Calculated mean nearest-neighbour distance and band gap of crystals that contain potassium

For 14 crystals that contain potassium, the mean nearest-neighbour distance and band gap listed here were obtained from calculations with r2SCAN+SOC, carried out in the unnamed code. The mean atomic mass is not a result of the calculations. It follows directly from the chemical formula.

| crystal | mean nearest-neighbour distance (Å) | band gap (eV) | mean atomic mass (u) |
|---|---|---|---|
| KN3 (I4/mcm) | 1.73 | 0.00 | 20 |
| K2GaBO4 (F-43m) | 1.93 | 4.21 | 28 |
| K2ScBO4 (F-43m) | 1.98 | 3.62 | 25 |
| K2InBO4 (F-43m) | 2.00 | 2.69 | 33 |
| K3VO4 (I-42m) | 2.07 | 4.18 | 29 |
| KTi2BiO6 (Fm-3m) | 2.11 | 1.46 | 44 |
| K2TaNbO6 (P4/mmm) | 2.16 | 1.98 | 45 |
| KZr2BiO6 (Fm-3m) | 2.24 | 0.70 | 53 |
| KYF4 (R-3m) | 2.30 | 7.98 | 34 |
| KBiO2 (R-3m) | 2.52 | 0.86 | 70 |
| KAgPdBr4 (Pmmm) | 2.68 | 0.96 | 82 |
| CsKPdBr4 (Pmmm) | 2.78 | 1.46 | 85 |
| K4CdP2 (R-3m) | 2.91 | 1.17 | 47 |
| K4PbP2 (R-3m) | 3.04 | 0.00 | 61 |

The mean nearest-neighbour distance ranges from 1.73 Å for KN3 to 3.04 Å for K4PbP2. The mean atomic mass generally increases with the mean nearest-neighbour distance. Where the mean nearest-neighbour distance is larger, the mean atomic mass is for the most part higher too. The tendency does not hold for K4CdP2 and KBiO2. With a mean nearest-neighbour distance of 2.91 Å, K4CdP2 lies above KBiO2 at 2.52 Å, yet the mean atomic mass of K4CdP2 is lower, with 47 u against 70 u.